Below are the calculated basal-plane Drude plasma energy, density of states near the Fermi level and c-axis product of resistivity and mean free path of 9 crystals of space group P-3m1. The calculations used PBE as implemented in VASP.

| crystal | basal-plane Drude plasma energy (eV) | DOS within 0.2 eV of the Fermi level (states/eV per atom) | c-axis product of resistivity and mean free path (×10⁻¹⁶ Ω m²) |
|---|---|---|---|
| SrAl2Si2 | 1.92 | 0.13 | 178.430 |
| Zr2HfC3 | 3.23 | 0.15 | 29.769 |
| Al3Pt2 | 5.90 | 0.18 | 27.705 |
| Zr2TaC3 | 4.97 | 0.25 | 12.991 |
| Zn2CdSb2 | 4.67 | 0.27 | 27.010 |
| Zr3CN2 | 7.04 | 0.31 | 9.091 |
| Ni3AuSn2 | 5.88 | 0.44 | 13.745 |
| Pt2Ge3 | 7.34 | 0.48 | 12.542 |
| FeNi2Ir | 6.20 | 1.31 | 15.496 |

The highest density of states near the Fermi level in the table belongs to FeNi2Ir (1.31 states/eV per atom), the lowest to SrAl2Si2 (0.13 states/eV per atom). On the whole, basal-plane Drude plasma energy and density of states near the Fermi level rise together in this table: where the basal-plane Drude plasma energy is higher, the density of states near the Fermi level is mostly higher too. A departure from this pattern is seen for Al3Pt2 and Zn2CdSb2. Their basal-plane Drude plasma energies are 5.90 eV and 4.67 eV, so Al3Pt2 has the higher basal-plane Drude plasma energy, but the densities of states near the Fermi level are 0.18 states/eV per atom and 0.27 states/eV per atom, so the density of states near the Fermi level of Al3Pt2 is lower.